The table below lists the lattice parameter a and maximum zone-centre phonon frequency without LO shift of 13 crystals of space group Pmm2 that contain bismuth. I calculated all values with PET-OMat-S in UPET.

| crystal | a (Å) | max. phonon at Γ, no LO shift (cm⁻¹) |
|---|---|---|
| Be3BiP | 3.66 | 474.7 |
| TaPb2BiO6 | 3.96 | 810.3 |
| Be3BiSb | 4.01 | 448.9 |
| Al8BiAs7 | 4.10 | 372.6 |
| KHf2BiO6 | 4.12 | 736.4 |
| GaCu6Bi | 4.19 | 224.7 |
| AlCu6Bi | 4.20 | 299.6 |
| Ni3Cu2AgBi2 | 4.21 | 219.8 |
| InCu6Bi | 4.27 | 211.3 |
| InNi6Bi | 4.28 | 243.4 |
| Cu3Ag3Bi2 | 4.48 | 175.4 |
| GaIn3Bi3As | 4.64 | 181.1 |
| Zn3Pt3Bi2 | 5.04 | 177.4 |

As a rule of thumb, the maximum zone-centre phonon frequency without LO shift and the lattice parameter a pull in opposite directions here: where the maximum zone-centre phonon frequency without LO shift is higher, the lattice parameter a tends to be smaller. The rule does not hold for KHf2BiO6 compared with Be3BiSb. Its maximum zone-centre phonon frequency without LO shift is higher (736.4 cm⁻¹ versus 448.9 cm⁻¹), but its lattice parameter a is larger (4.12 Å versus 4.01 Å). Of all the crystals in the table, Zn3Pt3Bi2 has the largest lattice parameter a, 5.04 Å. The smallest lattice parameter a, 3.66 Å, belongs to Be3BiP.

Calculations like these cannot tell us whether all of these crystals can actually be made, and some of them exist only on paper.